Density and formation energy across a set of crystals that contain lead

Using SevenNet 0.13.0 at the SevenNet-0+D3(BJ) level, we computed the density and formation energy of 7 crystals that contain lead. The table collects these results.

```
crystal    structure  density (g/cm³)  formation energy (eV/atom)
ZrPbBr6         P312             4.80                       -1.46
CaHf2PbO6       Imm2             8.69                       -3.09
ZrGePb2O6       I4mm             8.68                       -2.03
ZrTiPb2O6     P4/mbm             8.13                       -2.44
Sr6SnPbO2     P4/mmm             5.41                       -1.61
NbAlPb2O6       I4mm             8.51                       -2.19
LaNbPb2O6       Amm2             6.91                       -2.23
```

Of the crystals in the table, ZrPbBr6 has the highest formation energy, -1.46 eV/atom, and CaHf2PbO6 has the lowest, -3.09 eV/atom. Compare the formation energy with the density: where the first is higher, the second is usually lower. A counterexample is found in ZrGePb2O6 and ZrTiPb2O6: -2.03 eV/atom against -2.44 eV/atom in formation energy, so ZrGePb2O6 has the higher formation energy, but 8.68 g/cm³ against 8.13 g/cm³ in density, so its density is higher.